Notes on surface energy and band gap of films that contain cadmium

This table holds the surface energy and band gap of 7 films that contain cadmium, calculated with PBEsol in Quantum ESPRESSO.

| crystal | crystal structure | film | surface energy (J/m²) | band gap (eV) |
|---|---|---|---|---|
| CdCoIrSi(110) | P4mm | 8.0 Å | 1.86 | 0.00 |
| TiCd(100) | P4/nmm | 4.3 Å | 1.60 | 0.00 |
| BaCdAsF(100) | P4/nmm | 10.9 Å | 0.68 | 0.83 |
| Cd4HgS5(11-20) | R3m | 8.3 Å | 0.38 | 1.37 |
| MgZn2CdTe4(010) | Cm | 6.6 Å | 0.34 | 1.66 |
| Zn4CdTe2Se3(11-20) | R3m | 8.3 Å | 0.25 | 1.64 |
| ZnCdTe2(11-20) | R3m | 4.4 Å | 0.24 | 2.17 |

On the whole, the band gap is smaller where the surface energy is higher. An exception is MgZn2CdTe4(010): its surface energy is higher than that of Zn4CdTe2Se3(11-20) (0.34 J/m² against 0.25 J/m²), yet its band gap is larger (1.66 eV against 1.64 eV). Mean band gap: 1.82 eV for the 3 crystals that contain tellurium, 0.55 eV for the others.